This table contains volume per atom and density of 11 crystals that contain potassium. The values come from PET-OMat-S+D3(BJ) calculations run in UPET 0.3.1. The column for mean atomic mass is computed from the formula alone.

<table>
<tr><th>crystal</th><th>volume per atom (Å³)</th><th>mean atomic mass (u)</th><th>density (g/cm³)</th></tr>
<tr><td>KNbO3 (R3m)</td><td>13.344</td><td>36</td><td>4.480</td></tr>
<tr><td>KAlTe2 (I4/mcm)</td><td>30.992</td><td>80</td><td>4.303</td></tr>
<tr><td>K5AuI2O2 (Pbam)</td><td>27.587</td><td>68</td><td>4.083</td></tr>
<tr><td>CsK2Sb (Heusler)</td><td>39.299</td><td>83</td><td>3.516</td></tr>
<tr><td>KBaI3 (P4/mbm)</td><td>53.374</td><td>111</td><td>3.467</td></tr>
<tr><td>KNbS3 (R3m)</td><td>23.440</td><td>46</td><td>3.233</td></tr>
<tr><td>KYS2 (R-3m)</td><td>25.135</td><td>48</td><td>3.173</td></tr>
<tr><td>K2Li3GaO4 (P2_1/c)</td><td>12.201</td><td>23</td><td>3.167</td></tr>
<tr><td>KNa2CuO2 (I4mm)</td><td>16.579</td><td>30</td><td>3.015</td></tr>
<tr><td>KNaH2S2 (Pm)</td><td>19.487</td><td>21</td><td>1.821</td></tr>
<tr><td>KH (rock salt)</td><td>21.767</td><td>20</td><td>1.530</td></tr>
</table>

The highest density in the table belongs to KNbO3 (4.480 g/cm³), the lowest to KH (1.530 g/cm³). A higher mean atomic mass mostly goes with a higher density in this table.

Compared with KNbO3, KBaI3 has a higher mean atomic mass (111 u against 36 u) but a lower density (3.467 g/cm³ against 4.480 g/cm³), contrary to the tendency. KBaI3 has the heavier atoms, yet it is the less dense of the two. The reason is the space they occupy: the volume per atom is 53.374 Å³ for KBaI3 against 13.344 Å³ for KNbO3, and density is mean atomic mass divided by volume per atom.